# Table of ionisation energy, surface energy and band gap for films with (10-10) faces that contain arsenic

Values of ionisation energy, surface energy and band gap are given for 7 films with (10-10) faces that contain arsenic. All were calculated with r2SCAN in VASP.

| crystal | crystal structure | film | ionisation energy (eV) | surface energy (J/m²) | band gap (eV) |
|---|---|---|---|---|---|
| AlAs(10-10) | wurtzite | 7.0 Å | 5.66 | 0.747 | 1.940 |
| GaAs(10-10) | wurtzite | 3.4 Å | 5.53 | 0.502 | 2.140 |
| Ga6SbAs5(10-10) | P31m | 6.1 Å | 5.41 | 0.643 | 0.947 |
| InAs(10-10) | wurtzite | 11.2 Å | 5.10 | 0.496 | 0.875 |
| In6SbAs2P3(10-10) | P31m | 19.5 Å | 5.00 | 0.519 | 0.844 |
| KSnAs(10-10) | P6_3mc | 3.6 Å | 4.36 | 0.441 | 0.694 |
| CaAs(10-10) | P-62m | 4.5 Å | 2.84 | 0.928 | 0.380 |

Of all entries, GaAs(10-10) has the largest band gap, 2.140 eV, and CaAs(10-10) the smallest band gap, 0.380 eV. Crystals with a larger band gap tend to have a higher ionisation energy. An exception is GaAs(10-10): its band gap is larger than that of AlAs(10-10) (2.140 eV against 1.940 eV), but its ionisation energy is lower (5.53 eV against 5.66 eV).